Notes on crystals that contain gallium: Young's modulus, longitudinal speed of sound, Poisson's ratio and transverse speed of sound

We consider 11 crystals that contain gallium. Their Young's modulus, longitudinal speed of sound, Poisson's ratio and transverse speed of sound were computed in VASP at the SG4 level and are listed below.

```
crystal      structure  Young's modulus (GPa)  longitudinal speed of sound (km/s)  Poisson's ratio  transverse speed of sound (km/s)
MgAlGaO4          Imma                 227.13                               8.265           0.2944                               4.5
Sc2GaCu         P4/mmm                 120.71                               5.417           0.2806                               3.0
Ga3CuP2S2        P-4m2                 109.01                               5.745           0.2904                               3.1
Sc2GaAg         P4/mmm                 103.62                               4.933           0.3069                               2.6
Sc2AlGa         P4/mmm                 101.41                               5.656           0.2921                               3.1
Ga3CuP2Se2       P-4m2                  98.26                               5.103           0.2899                               2.8
Al4GaSb2As3      I-4m2                  86.23                               5.064           0.2787                               2.8
Ga3InSb4         P-43m                  63.67                               3.822           0.2841                               2.1
Zn2GaAgTe4       I-42m                  52.95                               3.597           0.3225                               1.8
Ga2TeSeS            Cc                  43.58                               3.200           0.2056                               1.9
GaAgHg2Te4       I-42m                  41.15                               3.043           0.3472                               1.5
```

The transverse speed of sound and the longitudinal speed of sound tend to rise together. Where the transverse speed of sound is higher, the longitudinal speed of sound is mostly higher too. Ga2TeSeS is an exception. Its transverse speed of sound is higher than that of Zn2GaAgTe4 (1.9 km/s against 1.8 km/s). Yet its longitudinal speed of sound, 3.200 km/s, is lower than that of Zn2GaAgTe4, 3.597 km/s.

Calculations of this kind do not show whether all of these crystals can be made. Some of them exist only on paper.